A look at density, band gap and lattice parameter a in crystals of space group P-3m1 that contain oxygen

What follows are the calculated density, band gap and lattice parameter a of 6 crystals of space group P-3m1 that contain oxygen. The method was WC, and the program was GPAW 26.7.0.

```
crystal    density (g/cm³)  band gap (eV)  a (Å)
La2SeO2               6.39          2.350  4.052
Sr3TeO2               5.27          0.340  3.923
Sr3SeO2               5.01          1.537  3.853
Sr3SO2                4.57          2.166  3.810
Lu2SeO2               9.59          1.962  3.722
ScGa2InO6             5.72          1.957  3.337
```

The lattice parameter a spans a range from 3.337 Å for ScGa2InO6 to 4.052 Å for La2SeO2. For this set of crystals, the lattice parameter a does not track the density. Moving one element down its group yields the series Sr3SO2 3.810 Å, Sr3SeO2 3.853 Å, Sr3TeO2 3.923 Å. The lattice parameter a goes up every time. WC tends to underestimate band gaps compared with measurements.